For this comparison I took 9 crystals of space group P-6m2 and calculated their mean nearest-neighbour distance, Poisson's ratio, density and longitudinal speed of sound with PET-MAD-S 1.6, using UPET. These calculations do not show which of the crystals can be made in practice. Some of them exist only on paper.

```
crystal    mean nearest-neighbour distance (Å)  Poisson's ratio  density (g/cm³)  longitudinal speed of sound (km/s)
V2SiAs2S2                               2.3904           0.3229             4.60                               5.645
Al2AsP                                  2.5616           0.3377             3.88                               6.062
Zr4AlSiN2                               2.4299           0.2313             5.81                               6.733
CaScSiH                                 2.3952           0.2898             2.44                               6.278
NbMoN2                                  2.1847           0.2632             8.68                               7.222
Hf6AlSiC4                               2.3642           0.2077            10.97                               5.328
AlAg                                    2.7948           0.3938             6.72                               4.177
CuAg2Sn                                 2.7717           0.4117             9.10                               3.391
Ba2Li2CS                                2.6302           0.2645             4.22                               4.052
```

The mean nearest-neighbour distance and the Poisson's ratio largely move in step: the larger the one, the higher the other, as a rule. Zr4AlSiN2 and V2SiAs2S2 break the pattern. With 2.4299 Å, Zr4AlSiN2 has the larger mean nearest-neighbour distance (against 2.3904 Å for V2SiAs2S2), while its Poisson's ratio of 0.2313 is lower than the 0.3229 of V2SiAs2S2.